Using GPAW at the PBEsol level, the minimum direct gap, density and effective electron mass were obtained for 12 crystals of space group Cm that contain tellurium. They are listed below.

```
crystal      minimum direct gap (eV)  density (g/cm³)  electron mass (mₑ)
CdHgSn2Te4                      0.62            7.139                0.19
Zn3HgTe4                        0.64            6.421                0.06
Ge3Te2S                         0.43            5.891                0.18
Sn3TeSe4S                       0.65            5.847                0.27
Zn3CdTe4                        1.00            5.819                0.08
BeCd4Te3Se2                     0.64            5.768                0.08
Zn5Te4Se                        1.12            5.723                0.09
Cd4TeSeS2                       0.40            5.421                0.07
Mg2ZnHgTe4                      0.94            5.324                0.10
Mg5HgTe5S                       1.49            4.369                0.15
CsPTeH2O3                       2.73            3.734                0.67
RbPTeH2O3                       2.92            3.507                0.58
```

- There is a general tendency for the density to decrease as the minimum direct gap increases.
- The tendency does not hold for Sn3TeSe4S and Cd4TeSeS2. Although Sn3TeSe4S has the larger minimum direct gap of the two (0.65 eV, 0.40 eV), its density of 5.847 g/cm³ is higher than the 5.421 g/cm³ of Cd4TeSeS2.
- Likewise, Zn5Te4Se and Mg2ZnHgTe4 do not follow the pattern. Zn5Te4Se has the larger minimum direct gap, 1.12 eV against 0.94 eV. Its density, however, is higher than the one obtained for Mg2ZnHgTe4: 5.723 g/cm³ compared with 5.324 g/cm³.